## Calculated basal-plane lattice thermal conductivity at 300 K, band gap and volume per atom for crystals that contain mercury

For 11 crystals that contain mercury the calculated basal-plane lattice thermal conductivity at 300 K, band gap and volume per atom are given below. The calculations used r2SCAN and were run in VASP. Unlike the other columns, the mean atomic mass is taken from the formula rather than calculated.

| crystal | structure | mean atomic mass (u) | basal-plane lattice thermal conductivity at 300 K (W/(m K)) | band gap (eV) | volume per atom (Å³) |
|---|---|---|---|---|---|
| CaHgF4 | P4/nmm | 52.78 | 3.1 | 2.6 | 13.9 |
| CaHgF4 | P4/mmm | 52.78 | 3.5 | 3.0 | 14.0 |
| ZnBeHgS3 | P3m1 | 61.86 | 3.1 | 1.3 | 19.7 |
| MgZnHgS3 | P3m1 | 64.41 | 2.9 | 1.3 | 22.6 |
| Zn2HgS3 | R3m | 71.25 | 2.7 | 1.1 | 21.6 |
| MgHgS2 | I-42d | 72.25 | 1.3 | 1.7 | 24.2 |
| ZnHgS2 | P-4m2 | 82.52 | 3.1 | 0.9 | 22.6 |
| MgHgTe2 | I-42d | 120.02 | 1.0 | 1.2 | 34.6 |
| MgHgTe2 | P3m1 | 120.02 | 2.3 | 0.6 | 34.7 |
| MgHg2Te3 | P3m1 | 134.71 | 1.5 | 0.2 | 34.9 |
| HgCdTe2 | P3m1 | 142.05 | 1.4 | 0.2 | 35.5 |

Broadly, a higher basal-plane lattice thermal conductivity at 300 K comes with a smaller volume per atom in this table, although the pattern is not strict. Compare MgHgTe2 (P3m1) and MgHgS2: basal-plane lattice thermal conductivity at 300 K 2.3 W/(m K) and 1.3 W/(m K), volume per atom 34.7 Å³ and 24.2 Å³. Here the crystal with the higher basal-plane lattice thermal conductivity at 300 K has the larger volume per atom, against the trend. MgHg2Te3 and MgHgTe2 (I-42d) form another exception: MgHg2Te3 has the higher basal-plane lattice thermal conductivity at 300 K (1.5 W/(m K) against 1.0 W/(m K)), yet its volume per atom, 34.9 Å³, is larger than the 34.6 Å³ of MgHgTe2 (I-42d). Among the 4 crystals that contain tellurium, the mean basal-plane lattice thermal conductivity at 300 K is 1.5 W/(m K), compared with 2.8 W/(m K) for the remaining ones.